**Calculated volume per atom and density of crystals of space group P6/mmm**

For 10 crystals of space group P6/mmm, the volume per atom and density given below were obtained from PBE calculations carried out in the unnamed plane-wave code.

| crystal | volume per atom (Å³) | density (g/cm³) |
|---|---|---|
| ZrBr2Cl | 35.7 | 3.3 |
| BeSe5 | 33.1 | 3.4 |
| B2AsH2 | 9.6 | 3.4 |
| TiBH | 7.8 | 4.2 |
| Sn2Bi2S | 41.0 | 5.6 |
| GeSb2 | 25.8 | 6.8 |
| Fe | 12.7 | 7.3 |
| Bi4Te | 35.9 | 8.9 |
| Hf2C | 19.6 | 10.4 |
| TaW2Ge3 | 17.6 | 12.1 |

The density ranges from 3.3 g/cm³ for ZrBr2Cl to 12.1 g/cm³ for TaW2Ge3. Within this set, the density gives no useful indication of the volume per atom. For a crystal, the density equals the mean atomic mass over the volume per atom. If the mass is expressed in u and the volume in Å³, the result must be multiplied by 1.6605 to obtain g/cm³.